The table below collects the band gaps for 8 crystals of space group P-4m2, computed with PBE in Quantum ESPRESSO 7.5. Just so it's clear where the structures come from, they had been relaxed with PBEsol beforehand, not with the method used for these values. The mean atomic mass column isn't a calculated result, since it simply follows from the formula.

```json
[
  {"crystal": "Si3Sn", "band gap (eV)": 0.202, "mean atomic mass (u)": 50.7},
  {"crystal": "ZrNbO4", "band gap (eV)": 0.000, "mean atomic mass (u)": 41.4},
  {"crystal": "YTaO4", "band gap (eV)": 2.433, "mean atomic mass (u)": 55.6},
  {"crystal": "Zr2Hf2Si3GeO16", "band gap (eV)": 4.786, "mean atomic mass (u)": 39.7},
  {"crystal": "InAuSb2", "band gap (eV)": 0.000, "mean atomic mass (u)": 138.8},
  {"crystal": "Ca2ZrMnBi4", "band gap (eV)": 0.000, "mean atomic mass (u)": 132.8},
  {"crystal": "Zr2SiGeO8", "band gap (eV)": 4.709, "mean atomic mass (u)": 34.3},
  {"crystal": "La2CuIrSb4", "band gap (eV)": 0.000, "mean atomic mass (u)": 127.6}
]
```

There's a trend here: go to a larger band gap and the mean atomic mass tends to be lower. Take YTaO4 and ZrNbO4, though. The band gap of YTaO4 is larger, 2.433 eV to 0.000 eV, but its mean atomic mass, at 55.6 u, is higher than the 41.4 u of ZrNbO4.